We calculated the effective electron mass and band gap of 15 crystals that contain arsenic with LDA, using GPAW 26.7.0. The values are collected below. All calculations start from structures relaxed with PBEsol. The mean atomic mass is not a calculated result. It follows from the formula.

| crystal | electron mass (mₑ) | mean atomic mass (u) | band gap (eV) |
|---|---|---|---|
| Nb4As3PO16 (P1) | 2.821 | 36.81 | 2.1 |
| Ta2SbAsO8 (P1) | 1.536 | 57.21 | 2.3 |
| KHgAs3O6 (R3) | 0.912 | 50.95 | 1.4 |
| NaLiAsPN4 (I-4) | 0.543 | 23.98 | 3.9 |
| Ba2LaAsO6 (Fm-3m) | 0.540 | 58.45 | 3.6 |
| Ca3AsPO8 (R3m) | 0.510 | 27.24 | 4.4 |
| RbMg4ScAs4 (P2/m) | 0.387 | 52.73 | 0.3 |
| Na2SnAs2S6 (P-3) | 0.366 | 46.08 | 0.8 |
| Al2InAsP2 (P3m1) | 0.335 | 50.94 | 1.3 |
| Ca6As3Br2Cl (P31m) | 0.278 | 55.04 | 1.6 |
| Ca2AsBr (P3m1) | 0.265 | 58.75 | 1.6 |
| K4Ag2BiAs (Amm2) | 0.222 | 82.00 | 0.9 |
| AlGa2As2P (Imm2) | 0.075 | 57.87 | 1.2 |
| Ga7As3P4 (R3) | 0.068 | 59.77 | 1.1 |
| Al2In3As4P (Cm) | 0.040 | 72.91 | 0.4 |

There is a general tendency for the mean atomic mass to be lower in crystals where the effective electron mass is larger. The tendency does not hold for Ta2SbAsO8 and Na2SnAs2S6. With an effective electron mass of 1.536 mₑ against 0.366 mₑ, Ta2SbAsO8 still has a mean atomic mass of 57.21 u, which is higher than the 46.08 u of Na2SnAs2S6. Ba2LaAsO6 and Al2InAsP2 also go against the trend: Ba2LaAsO6 has the larger effective electron mass (0.540 mₑ against 0.335 mₑ), yet its mean atomic mass is higher than that of Al2InAsP2 (58.45 u against 50.94 u). The largest effective electron mass in the table belongs to Nb4As3PO16 (2.821 mₑ), the smallest to Al2In3As4P (0.040 mₑ). Similar effective electron masses do not imply similar mean atomic masses: NaLiAsPN4 and Ba2LaAsO6 have effective electron masses of 0.543 mₑ and 0.540 mₑ but mean atomic masses of 23.98 u and 58.45 u. The mean effective electron mass is 1.264 mₑ for the 5 crystals that contain oxygen and 0.258 mₑ for all others.